### Calculated band gap, transverse speed of sound and volume per atom for crystals of three elements

We calculated the band gap, transverse speed of sound and volume per atom of 7 crystals of three elements. The method was SCAN. The program was GPAW. The results are collected in the table below.

```
crystal         structure  band gap (eV)  transverse speed of sound (km/s)  volume per atom (Å³)
ZnBeS2              P-4m2           3.51                               3.8                 16.82
CaLiH3   cubic perovskite           1.78                               5.6                  9.38
ZrPtGe       half-Heusler           1.48                               2.7                 19.07
Na3AuO              Pm-3m           1.34                               2.2                 18.61
HfNiSi       half-Heusler           0.91                               3.3                 15.66
HfNiGe       half-Heusler           0.75                               3.0                 16.10
Rb3AuO              Pm-3m           0.22                               1.5                 33.20
```

The transverse speed of sound is highest for CaLiH3. Its value is 5.6 km/s. The transverse speed of sound is lowest for Rb3AuO. Its value is 1.5 km/s. There is a tendency in the table. Crystals with a larger volume per atom generally show a lower transverse speed of sound. It holds for most crystals, but not necessarily for all. Take ZnBeS2 and HfNiSi as a counterexample. Their volume per atom values are 16.82 Å³ and 15.66 Å³. Their transverse speed of sound values are 3.8 km/s and 3.3 km/s. So ZnBeS2 has the larger volume per atom, but its transverse speed of sound is higher.